**Crystals of space group Amm2, with calculated minimum optical phonon frequency, bulk modulus, shear modulus and density**

This page collects calculated values of minimum optical phonon frequency, bulk modulus, shear modulus and density for 9 crystals of space group Amm2. All calculations were carried out in UPET 0.3.1 with PET-OMat-S.

\begin{tabular}{lrrrr}
\hline
crystal & min. optical phonon at Γ (cm⁻¹) & bulk modulus (GPa) & shear modulus (GPa) & density (g/cm³) \\
\hline
CuAg11Sn4 & 34.78 & 72.96 & 15.5 & 9.382 \\
Si3Ge3SnC & 44.79 & 67.51 & 24.2 & 4.665 \\
Ni2Ir4Ge3 & 45.05 & 213.57 & 40.6 & 14.595 \\
LiNi2Ag3H4 & 45.23 & 86.15 & 25.0 & 7.299 \\
HfTi3N2 & 62.30 & 191.70 & 108.9 & 7.318 \\
TaReMoP3 & 73.99 & 209.53 & 119.7 & 10.364 \\
Fe5NiGeSn & 76.42 & 117.92 & 54.3 & 8.504 \\
TaNb2WP4 & 124.96 & 196.61 & 128.4 & 8.930 \\
NbWSi2Ge2 & 133.89 & 164.37 & 124.9 & 8.769 \\
\hline
\end{tabular}

The highest density in the table belongs to Ni2Ir4Ge3 (14.595 g/cm³), and the lowest to Si3Ge3SnC (4.665 g/cm³). A higher bulk modulus usually goes with a higher density in this table.

The trend does not hold for HfTi3N2 and CuAg11Sn4. Although the bulk modulus of HfTi3N2 is higher (191.70 GPa compared with 72.96 GPa), its density of 7.318 g/cm³ is lower than the 9.382 g/cm³ of CuAg11Sn4. For Ni2Ir4Ge3 the bulk modulus is 213.57 GPa and the density 14.595 g/cm³. For TaReMoP3 the values are 209.53 GPa and 10.364 g/cm³, so only the density differs appreciably.